### The net spin moment per atom and formation energy of crystals of three elements, calculated

For 8 crystals of three elements, the table shows net spin moment per atom and formation energy. These are results of PBE+U calculations run in VASP. Mean atomic mass is taken from the formula rather than calculated.

```
crystal	structure	net moment per atom (μB)	mean atomic mass (u)	formation energy (eV/atom)
Gd3SiGe	Cmmm	4.7	114	-0.700
GdFe6Sn6	P6/mmm	0.5	93	-0.097
Cs3Co2F9	P6_3/mmc	0.6	49	-2.642
GdGaB4	Cmmm	0.0	45	-0.258
Ni2ReO6	P4_2/mnm	0.3	44	-1.516
V2Rh4O9	Pbam	0.4	44	-1.345
CsFe2F5	C2/c	0.0	42	-2.680
Sr3V2O8	R-3m	0.0	38	-3.021
```

Mean net spin moment per atom: 1.7 μB for the 3 crystals that contain gadolinium, 0.3 μB for the rest. The tendency is for the net spin moment per atom to be larger in crystals whose mean atomic mass is higher. Not every pair follows the tendency. GdGaB4 has a higher mean atomic mass than Ni2ReO6 (45 u and 44 u), but its net spin moment per atom is smaller (0.0 μB and 0.3 μB).